I calculated the change in volume per atom and maximum gap near the Fermi level of 11 point defects in crystals that contain tellurium with PBE, using VASP 6.6.1, and collected the results in the table below.

```
crystal	crystal structure	defect	change in volume (%)	max. gap near the Fermi level (eV)
Cd4Te3Se	P-43m	Sb-doped, cell of 32 atoms	-0.2	0.3
Mg2Zn2TeSe3	Fmm2	25% Ga	2.5	0.9
ZnCd2HgTe4	I-4	Bi-doped, cell of 32 atoms	2.6	0.5
Zn5Te3Se2	I-4m2	I-doped, cell of 30 atoms	2.1	0.8
CsLaZnTe3	Cmcm	16.7% Al	0.9	1.5
CdTe	zinc blende	P-doped, cell of 32 atoms	-2.2	0.6
Mg3ZnTe4	P-43m	Al-doped, cell of 32 atoms	0.2	1.6
Cs2TeCl6	Fm-3m	K-doped, cell of 36 atoms	-1.5	2.7
KAlTeSe	Fmmm	Pb-doped, cell of 32 atoms	2.6	1.5
ZnTe	zinc blende	Mg-doped, cell of 32 atoms	1.0	1.1
CdPbTeSe	R3m	Br-doped, cell of 28 atoms	0.3	0.3
```

In this table I see no clear relation between the maximum gap near the Fermi level and the change in volume per atom. For the 6 crystals that contain zinc, the change in volume per atom averages 1.6 %, against −0.2 % for the remaining ones.